## Crystals of three elements: mean nearest-neighbour distances

Here we collect the mean nearest-neighbour distances of 15 crystals of three elements. The values come from calculations with PET-OMat-S, run in UPET. Unlike the other columns, the mean atomic mass is not computed. It is fixed by the formula.

| crystal | structure | mean nearest-neighbour distance (Å) | mean atomic mass (u) |
|---|---|---|---|
| ZnBeS2 | R3m | 2.172 | 34.63 |
| GeFe2O4 | spinel | 1.904 | 35.47 |
| SrCaO2 | Pnma | 2.366 | 39.92 |
| In2Sn2O7 | Fd-3m | 2.116 | 52.64 |
| Si5Ge3Sn2 | R3m | 2.452 | 59.57 |
| AlSb2P3 | Imm2 | 2.546 | 60.57 |
| Fe3SiSn | R3m | 2.476 | 62.87 |
| HfWO5 | Pm | 1.930 | 63.19 |
| TiAlRu2 | P4/mmm | 2.634 | 69.25 |
| LiMgBi | P4/nmm | 2.917 | 80.08 |
| Ga3SbAs2 | Cm | 2.522 | 80.13 |
| ZrHf2C3 | P-3m1 | 2.329 | 80.71 |
| MgZn2Te3 | P3m1 | 2.699 | 89.64 |
| HfSnSe4 | I4_1/a | 2.666 | 102.18 |
| LaInPd2 | P6_3/mmc | 2.876 | 116.64 |

There is a trend between the mean nearest-neighbour distance and the mean atomic mass. Crystals with a larger mean nearest-neighbour distance mostly show a higher mean atomic mass. AlSb2P3 and ZrHf2C3 break the pattern. The mean nearest-neighbour distance is 2.546 Å for AlSb2P3 and 2.329 Å for ZrHf2C3. The mean atomic mass is 60.57 u for AlSb2P3 and 80.71 u for ZrHf2C3, so that of AlSb2P3 is lower.

SrCaO2 and HfWO5 also break the trend. SrCaO2 has the larger mean nearest-neighbour distance, 2.366 Å compared with 1.930 Å. But its mean atomic mass, 39.92 u, is lower than the 63.19 u of HfWO5. Compare SrCaO2 and ZrHf2C3. Their mean nearest-neighbour distance is almost equal, at 2.366 Å and 2.329 Å. Their mean atomic mass differs, at 39.92 u and 80.71 u. Of all crystals here, LiMgBi has the largest mean nearest-neighbour distance, with 2.917 Å. At the other end is GeFe2O4, with 1.904 Å.